## Computed density of states near the Fermi level, mean nearest-neighbour distance and net spin moment per atom of crystals of space group Fm-3m that contain molybdenum

Calculated values of density of states near the Fermi level, mean nearest-neighbour distance and net spin moment per atom follow for 8 crystals of space group Fm-3m that contain molybdenum. Method: PBEsol. Program: VASP 6.6.1.

\begin{tabular}{lrrr}
\hline
crystal & DOS within 0.2 eV of the Fermi level (states/eV per atom) & mean nearest-neighbour distance (Å) & net moment per atom (μB) \\
\hline
Ba2ZrMoO6 & 0.4 & 2.1919 & 0.06 \\
Rb2HgMoF6 & 0.8 & 2.3375 & 0.20 \\
Cs2MoBr6 & 0.7 & 2.8019 & 0.22 \\
Rb2MoCl6 & 0.6 & 2.6199 & 0.22 \\
K2MoCl6 & 0.6 & 2.6034 & 0.22 \\
Cs2MoCl6 & 0.7 & 2.6467 & 0.22 \\
Li7Mo & 0.5 & 2.9191 & 0.41 \\
Sr2FeMoSe6 & 0.9 & 2.6377 & 0.46 \\
\hline
\end{tabular}

The net spin moment per atom ranges from 0.06 μB for Ba2ZrMoO6 to 0.46 μB for Sr2FeMoSe6. Crystals with a larger net spin moment per atom mostly have a larger mean nearest-neighbour distance as well. Compare Sr2FeMoSe6 and Cs2MoBr6. Net spin moment per atom: 0.46 μB and 0.22 μB. Mean nearest-neighbour distance: 2.6377 Å and 2.8019 Å. So Sr2FeMoSe6 has the larger net spin moment per atom but the smaller mean nearest-neighbour distance.